## Worked example: density, elastic constant C44 and elastic constant C12 of crystals of space group R-3m

The table below lists the density, elastic constant C44 and elastic constant C12 of 9 crystals of space group R-3m, all calculated with PBEsol in the unnamed code.

| crystal | density (g/cm³) | C44 (GPa) | C12 (GPa) |
|---|---|---|---|
| KInSe2 | 4.83 | 21.07 | 29.91 |
| HfGe5N8 | 7.32 | 126.17 | 129.08 |
| GaIn3Cd2O8 | 6.88 | 43.42 | 120.52 |
| NiO | 7.10 | 101.98 | 166.36 |
| Gd2C | 7.97 | 10.55 | 37.08 |
| La2Ag17 | 9.67 | 21.42 | 83.46 |
| ScAgO2 | 5.67 | 12.97 | 69.36 |
| Hf2Ta3C5 | 13.98 | 250.97 | 149.44 |
| Zr3Mo2 | 8.15 | 52.82 | 118.52 |

The elastic constant C12 and the elastic constant C44 broadly rise together: the crystals with a higher elastic constant C12 are, for the most part, those with a higher elastic constant C44. Compare GaIn3Cd2O8 with Zr3Mo2. The elastic constant C12 of GaIn3Cd2O8 is higher (120.52 GPa against 118.52 GPa), while its elastic constant C44 is lower (43.42 GPa against 52.82 GPa).